The volume per atom, density and band gap in this table rest on calculations with PBE in VASP 6.6.1 and cover 7 crystals that contain magnesium. Band gaps calculated with PBE are usually smaller than measured ones.

```
crystal	structure	volume per atom (Å³)	density (g/cm³)	band gap (eV)
Mg6Se5S	P3m1	26.2	3.0	2.63
MgAu3	Cmmm	17.7	14.4	0.00
Ba2MgF6	P-3m1	17.3	4.4	5.16
Li2Mg4NiPt	R-3m	16.3	4.6	0.00
MgCdMo2O8	P2	12.1	5.2	2.39
MgCoF4	Cmmm	11.7	3.8	0.55
Mg2Al2GaInO8	Pm	11.0	4.5	2.63
```

In these crystals, the volume per atom does not follow the density in any clear way. The mean atomic mass divided by the volume per atom gives the density. The factor 1.6605 converts from u per Å³ to g/cm³. Of all entries, Mg6Se5S has the largest volume per atom (26.2 Å³) and Mg2Al2GaInO8 the smallest volume per atom (11.0 Å³).